## Results for crystals that contain phosphorus: minimum direct gaps

Below are minimum direct gaps for 19 crystals that contain phosphorus, as obtained from calculations with r2SCAN in VASP. Structures used here come from an earlier relaxation with LDA. The mean atomic mass is not a calculated result. It follows from the chemical formula.

```
crystal            minimum direct gap (eV)  mean atomic mass (u)
MgSiP2 (Pna2_1)                       2.23                 28.58
Al2InBP4 (Pm)                         0.99                 37.94
GaAlP2 (P3m1)                         2.19                 39.66
Al2AsP (P3m1)                         2.52                 39.96
Zn4Si3GeP8 (P-4)                      1.52                 41.64
CeFe4P12 (Im-3)                       0.67                 43.25
Al3As2P (I-4m2)                       2.16                 43.63
KGe3P3 (Pmc2_1)                       1.67                 49.99
CeRu4P12 (Im-3)                       0.36                 53.89
Al4Sb2AsP (Ama2)                      1.24                 57.17
Ga3AsP2 (P3m1)                        1.83                 57.67
GaInP2 (P3m1)                         1.12                 61.62
GaIn2P3 (Imm2)                        1.50                 65.38
Ga3InAs2P2 (Amm2)                     1.11                 66.97
CeOs4P12 (Im-3)                       0.35                 74.87
Ga6Sb2As3P (Pmm2)                     0.75                 76.47
Cs4VGaP4 (I222)                       0.51                 77.62
Ga4Sb2AsP (Ama2)                      0.39                 78.54
Cs4VTlP4 (I222)                       0.59                 91.09
```

Where the minimum direct gap is larger, the mean atomic mass is usually lower. Compared with Al2InBP4, Ga3AsP2 has a larger minimum direct gap (1.83 eV against 0.99 eV) but a higher mean atomic mass (57.67 u against 37.94 u), contrary to the tendency. Whether each of these crystals can actually be made is not established by calculations of this kind, and some are known only on paper.